**Calculated band gap, effective electron mass and effective hole mass for crystals that contain sulfur**

Listed are 12 crystals that contain sulfur with their band gap, effective electron mass and effective hole mass, all calculated with GLLB-SC as implemented in GPAW. Structures used here come from an earlier relaxation with PBEsol.

```
crystal            band gap (eV)  electron mass (mₑ)  hole mass (mₑ)
Si2P2S (Cmc2_1)              2.3                0.36             0.5
HfTiS4 (I-4)                 3.0                1.34             2.1
ZnCdSi2S6 (R3)               2.8                0.64             0.7
SiSnS4 (I-4)                 3.8                0.50             0.9
CdS (P6_3mc)                 2.4                0.17             0.4
Zn6Cd2TeSeS6 (Pm)            1.4                0.18             0.4
CdHgS2 (Pmn2_1)              1.1                0.10             0.3
ZnAl2S4 (spinel)             4.0                0.28             0.7
Zn2SnS3 (P3m1)               1.3                0.71             0.6
ZnCd5SeS5 (P2)               2.3                0.16             0.4
Zn3HgSe2S2 (Amm2)            1.7                0.12             0.3
Pb6Te3Se2S (P3m1)            1.2                0.38             0.6
```

Crystals with a larger effective hole mass mostly have a larger band gap as well, though not without exception. Compare Zn2SnS3 with CdS: the effective hole mass is 0.6 mₑ against 0.4 mₑ, while the band gap is 1.3 eV against 2.4 eV, so the band gap of Zn2SnS3 is smaller despite its larger effective hole mass. Among these crystals, the largest band gap belongs to ZnAl2S4 and the smallest band gap to CdHgS2.